**Net spin moment per atom and density of crystals that contain titanium**

The table below holds calculated values of net spin moment per atom and density for 7 crystals that contain titanium. All of them come from PBE runs in VASP.

```
crystal     structure  net moment per atom (μB)  density (g/cm³)
RbLiTi4O8       F-43m                      0.05              3.9
LiTiFeO4         Imm2                      0.00              4.0
TiAl2Cu          Imm2                      0.05              4.5
SrCaTiRuO6       Pmmm                      0.02              5.2
LaTiFe2O6        P3m1                      0.90              5.6
TiCu             C2/m                      0.16              6.1
TiNb3Co8        P-4m2                      0.17              8.8
```

RbLiTi4O8 shows the lowest density, 3.9 g/cm³, and TiNb3Co8 the highest, 8.8 g/cm³. The table shows a tendency for the net spin moment per atom to increase with the density. Compare SrCaTiRuO6 with RbLiTi4O8: SrCaTiRuO6 has the higher density (5.2 g/cm³ versus 3.9 g/cm³) but the smaller net spin moment per atom (0.02 μB versus 0.05 μB). The 4 crystals that contain oxygen have a mean density of 4.7 g/cm³, the others one of 6.5 g/cm³.